### Calculated maximum gap near the Fermi level and maximum atomic spin moment of point defects in crystals that contain indium

We calculated the maximum gap near the Fermi level and maximum atomic spin moment for 6 point defects in crystals that contain indium and collected the results in the table below. The method was WC, and the program was GPAW 26.7.0. As a first step, done beforehand, the crystal structures had been relaxed with PBE.

| crystal | crystal structure | defect | max. gap near the Fermi level (eV) | max. spin moment of an atom (μB) |
|---|---|---|---|---|
| AlGaInN3 | Pmm2 | In vacancy (site 2 of 2), cell of 23 atoms | 0.343 | 0.249 |
| Al2GaInO6 | R3 | Cd-doped, cell of 40 atoms | 2.706 | 0.077 |
| Al2Ga3InN6 | Cm | Al vacancy (site 1 of 2), cell of 35 atoms | 0.986 | 0.237 |
| Al3InO6 | R3 | Al vacancy (site 2 of 3), cell of 39 atoms | 2.918 | 0.235 |
| Al3Ga2InP6 | P31m | Al vacancy, cell of 35 atoms | 1.264 | 0.128 |
| AlInCdO4 | R3m | Ag-doped, cell of 28 atoms | 0.403 | 0.299 |

The largest maximum gap near the Fermi level in the table belonged to the Al vacancy in Al3InO6, with 2.918 eV, and the smallest to the In vacancy in AlGaInN3, with 0.343 eV. As a rule, a larger maximum atomic spin moment went along with a smaller maximum gap near the Fermi level in this table. The rule was a tendency, and it had exceptions. The trend did not hold for every pair. The Al vacancy in Al3InO6 had the larger maximum atomic spin moment (0.235 μB against 0.077 μB), yet its maximum gap near the Fermi level (2.918 eV) was larger than that of Cd-doped Al2GaInO6 (2.706 eV). We compared the Al vacancy in Al2Ga3InN6 and the Al vacancy in Al3InO6, which had nearly the same maximum atomic spin moment: 0.237 μB and 0.235 μB. Their maximum gap near the Fermi level came out clearly different, at 0.986 eV and 2.918 eV.